A table of density of states near the Fermi level and density for crystals of two elements

This table collects calculated values for 13 crystals of two elements. The properties shown are density of states near the Fermi level and density, and every value comes from PBEsol calculations in VASP 6.6.1.

```
crystal             DOS within 0.2 eV of the Fermi level (states/eV per atom)  density (g/cm³)
W4N3 (I4/mmm)                                                            0.66             16.8
CoW (WC type)                                                            1.05             15.4
TaCu2 (P6/mmm)                                                           0.34             12.8
WMo6 (R-3)                                                               0.61             11.7
CoAg (P2/m)                                                              1.11             10.1
NaTl3 (Cu3Au type)                                                       0.51              9.8
Ti2Pd3 (Cmcm)                                                            0.81              9.2
FeCo3 (Cmmm)                                                             1.06              9.1
FeCo (Cm)                                                                0.80              8.7
YHg (rock salt)                                                          1.27              8.7
Fe3N (P-6m2)                                                             1.22              8.3
AgTe3 (R3m)                                                              0.58              7.6
LiB (NiAs type)                                                          0.16              1.4
```

It is natural to ask whether the density of states near the Fermi level and the density are linked. For the crystals in this table, there is no clear sign that they are. Taking the mean density over the 3 crystals that contain tungsten gives 14.6 g/cm³. For the remaining crystals, the mean is 8.6 g/cm³. Looking only at the density of states near the Fermi level, we could hardly tell CoW (1.05 states/eV per atom) from FeCo3 (1.06 states/eV per atom). Their density, however, is clearly different, with 15.4 g/cm³ for CoW and 9.1 g/cm³ for FeCo3.